### Films with (001) faces that contain copper, calculated net spin moment per atom and work function

The 10 films with (001) faces that contain copper in the table come with their net spin moment per atom and work function. These are PBEsol results from VASP 6.6.1.

| crystal | crystal structure | film | net moment per atom (μB) | work function (eV) |
|---|---|---|---|---|
| AlInCo4Cu2(001) | – | 8 Å, In at the surface | 0.616 | 4.393 |
| TiAlCo4Cu2(001) | – | 8 Å, Ti at the surface | 0.402 | 4.612 |
| CoCu3(001) | Cmcm | 5.3 Å | 0.426 | 4.760 |
| Ni2Cu(001) | – | 10 Å, Cu at the surface | 0.323 | 4.775 |
| CoNiCu(001) | – | 11 Å, Ni at the surface | 0.794 | 4.796 |
| Co2Ni2CuPt(001) | – | 10 Å, Cu at the surface | 0.867 | 4.862 |
| ZnAlCo4Cu2(001) | – | 8 Å, Zn at the surface | 0.651 | 4.870 |
| CoCuAg(001) | – | 11 Å, Ag at the surface | 0.538 | 4.872 |
| CoCu(001) | P2/m | 6.1 Å | 0.836 | 4.995 |
| Co2Cu(001) | P2/m | 18.2 Å | 1.095 | 5.007 |

Crystals with a larger net spin moment per atom mostly have a larger work function as well. An example against the trend: AlInCo4Cu2(001) has a net spin moment per atom of 0.616 μB, Ni2Cu(001) one of 0.323 μB. The work function of AlInCo4Cu2(001) is 4.393 eV, which is smaller than 4.775 eV for Ni2Cu(001). Co2Cu(001) has the largest net spin moment per atom here (1.095 μB). Ni2Cu(001) has the smallest (0.323 μB).